## Crystals of space group Pm: maximum zone-centre phonon frequency without LO shift, volume per atom, formation energy and minimum optical phonon frequency

This table covers 11 crystals of space group Pm. For each crystal it gives the maximum zone-centre phonon frequency without LO shift, volume per atom, formation energy and minimum optical phonon frequency. The values come from calculations with PET-OMat-S in UPET 0.3.1.

```
crystal,"max. phonon at Γ, no LO shift (cm⁻¹)",volume per atom (Å³),formation energy (eV/atom),min. optical phonon at Γ (cm⁻¹)
MnFe3Co2Ni6,287.6,11.2,-0.03,99
NbNi2PtSi4,408.3,14.4,-0.38,82
TaNi2PtSi4,411.8,14.3,-0.34,82
VNi2PtSi4,413.7,13.9,-0.31,73
VNi3Si3Ge,423.6,13.0,-0.32,112
ZrTi6PtSi8,437.2,15.3,-0.69,50
Mn4RhIr3Si4,442.8,14.0,-0.56,89
AlGaSbN,612.9,18.7,-0.22,54
Ga3In4BN8,943.9,13.0,-0.12,-445
Si3Sn3N8,949.6,13.6,-0.33,79
Sn2CN4,1263.6,13.1,0.68,-700
```

Crystals with a higher minimum optical phonon frequency mostly have a lower maximum zone-centre phonon frequency without LO shift. An exception is VNi3Si3Ge. Its minimum optical phonon frequency of 112 cm⁻¹ is higher than the 82 cm⁻¹ of NbNi2PtSi4. Its maximum zone-centre phonon frequency without LO shift of 423.6 cm⁻¹ is higher than the 408.3 cm⁻¹ of NbNi2PtSi4. The highest maximum zone-centre phonon frequency without LO shift in the table belongs to Sn2CN4, at 1263.6 cm⁻¹. The lowest belongs to MnFe3Co2Ni6, at 287.6 cm⁻¹. Check the phonon table for negative frequencies. Each one stands for an imaginary frequency. Their presence means that this form of the structure is not stable.